# A comparison of mean nearest-neighbour distance and maximum zone-centre phonon frequency without LO shift in crystals of space group R-3c

The table below lists the mean nearest-neighbour distance and maximum zone-centre phonon frequency without LO shift of 11 crystals of space group R-3c, calculated with SevenNet-l3i5 in SevenNet 0.13.0.

| crystal | mean nearest-neighbour distance (Å) | max. phonon at Γ, no LO shift (cm⁻¹) |
|---|---|---|
| GaInSe3 | 2.60 | 221.25 |
| YAlS3 | 2.47 | 378.63 |
| AgPO3 | 1.92 | 519.02 |
| Gd2O3 | 2.29 | 544.07 |
| TiBiO3 | 2.10 | 567.10 |
| In2O3 | 2.16 | 569.62 |
| LiWO3 | 1.99 | 620.68 |
| Ga2O3 | 1.95 | 642.13 |
| GaBiO3 | 2.08 | 645.20 |
| Al2O3 | 1.87 | 716.12 |
| CdCS3 | 1.92 | 781.60 |

CdCS3 shows the highest maximum zone-centre phonon frequency without LO shift in the set, 781.60 cm⁻¹, while the lowest maximum zone-centre phonon frequency without LO shift, 221.25 cm⁻¹, is found for GaInSe3. Crystals with a larger mean nearest-neighbour distance tend to have a lower maximum zone-centre phonon frequency without LO shift, although the trend is not without exceptions. An exception is GaBiO3. Its mean nearest-neighbour distance (2.08 Å) is larger than that of AgPO3 (1.92 Å), yet its maximum zone-centre phonon frequency without LO shift, 645.20 cm⁻¹, is higher than the 519.02 cm⁻¹ of AgPO3. A steady fall in maximum zone-centre phonon frequency without LO shift is seen when one element is exchanged for the one below it in its group: Al2O3 716.12 cm⁻¹, Ga2O3 642.13 cm⁻¹, In2O3 569.62 cm⁻¹.